Let's start with the table. It holds the bulk modulus and density of 13 crystals of space group P2/m that contain nickel, all computed with PET-OMat-S in UPET.

```
crystal      bulk modulus (GPa)  density (g/cm³)
Na4MnNiCl8                 27.3             2.58
FeNiP4                    151.7             5.04
Al8Cd2NiPt                 79.7             5.15
CoNiSe4                    95.2             6.77
CoNiW2Si8                 166.2             6.81
BaNiPdAs2                  50.4             6.92
NiIr2RuSi8                164.4             7.09
MnFe2CoNi2                162.6             8.14
CoNiCuAgSn4                85.1             8.23
Fe7Co6Ni                  172.0             8.30
Co5NiCu2                  182.9             9.00
Co4NiCu2Ru                177.5             9.38
Ni3Cu3Ir2                 203.2            12.61
```

Roughly speaking, the crystals that have the higher bulk modulus are also the ones with the higher density, though there are exceptions. FeNiP4 and BaNiPdAs2 go against the trend. FeNiP4 has the higher bulk modulus of the two (151.7 GPa versus 50.4 GPa), but its density of 5.04 g/cm³ is lower than the 6.92 g/cm³ we get for BaNiPdAs2.

The same thing happens with CoNiW2Si8 and CoNiCuAgSn4. CoNiW2Si8 has a higher bulk modulus than CoNiCuAgSn4 (166.2 GPa versus 85.1 GPa), and still its density is lower, 6.81 g/cm³ compared with 8.23 g/cm³. Averaged over the 4 crystals that contain copper, the density is 9.80 g/cm³. Over the remaining crystals it is 6.31 g/cm³.